# A table of volume per atom and elastic constant C11 for crystals of space group P4/mmm that contain tin

Below are 10 crystals of space group P4/mmm that contain tin with their volume per atom and elastic constant C11, calculated with r2SCAN using VASP.

| crystal | volume per atom (Å³) | C11 (GPa) |
|---|---|---|
| AuSn | 21.834 | 84.05 |
| Sn2TeS | 28.767 | 87.15 |
| LaIn2Sn | 27.273 | 90.00 |
| GeSnS2 | 22.199 | 104.47 |
| GeSnSe2 | 24.759 | 105.55 |
| CuSnPF | 17.176 | 112.10 |
| LaPd2Sn | 21.441 | 140.36 |
| AuPd2Sn | 16.971 | 190.91 |
| CuPd2Sn | 15.410 | 203.79 |
| KLaSn2O6 | 13.427 | 311.41 |

Ordering the crystals by rising volume per atom puts them roughly in order of falling elastic constant C11. The tendency does not hold for LaIn2Sn and AuSn. With 27.273 Å³, LaIn2Sn has a larger volume per atom than AuSn (21.834 Å³), while its elastic constant C11, 90.00 GPa, is higher than that of AuSn (84.05 GPa).